The table lists the volume per atom and minimum direct gap of 14 crystals of space group P4/mmm, calculated with PBE in VASP 6.6.1. The column for mean atomic mass is derived from the formula, not from the calculations.

```
crystal     volume per atom (Å³)  minimum direct gap (eV)  mean atomic mass (u)
CsBaI2Cl                  56.009                      3.9                 111.9
Rb2IBr                    41.099                      3.4                  94.4
Hf2SnPb3O9                14.229                      2.5                  82.8
LaLu2YO6                  14.829                      2.1                  67.4
Zr2SnPbO6                 14.611                      2.1                  60.4
CsYSn2O6                  14.033                      1.4                  55.5
Sr3Zr2HfO9                14.427                      3.7                  51.2
Ce3TiO8                   12.570                      1.4                  49.7
Ba2SrTi3O9                12.828                      2.0                  43.3
BaSr2Ti3O9                12.537                      2.1                  40.0
ZrSiGe2O6                 12.003                      1.3                  36.1
Al2InF9                   14.437                      4.7                  28.3
LiMg6InO8                 10.056                      2.7                  24.7
AlH2F                     10.633                      3.9                  12.0
```

On the whole, the mean atomic mass and the volume per atom rise together, with a higher mean atomic mass mostly matching a larger volume per atom. Ce3TiO8 and Al2InF9 run against this tendency. Ce3TiO8 has the higher mean atomic mass of the two (49.7 u against 28.3 u), yet its volume per atom is smaller (12.570 Å³ against 14.437 Å³). The comparison of Hf2SnPb3O9 with Zr2SnPbO6 also departs from the tendency. The mean atomic mass is 82.8 u for Hf2SnPb3O9 and 60.4 u for Zr2SnPbO6, so it is higher for Hf2SnPb3O9. The volume per atom of Hf2SnPb3O9, 14.229 Å³, is nonetheless smaller than the 14.611 Å³ obtained for Zr2SnPbO6. Averaged over the 10 crystals that contain oxygen, the volume per atom is 13.212 Å³, against 30.544 Å³ for the rest. Across the table, the volume per atom spans from 10.056 Å³ for LiMg6InO8 up to 56.009 Å³ for CsBaI2Cl.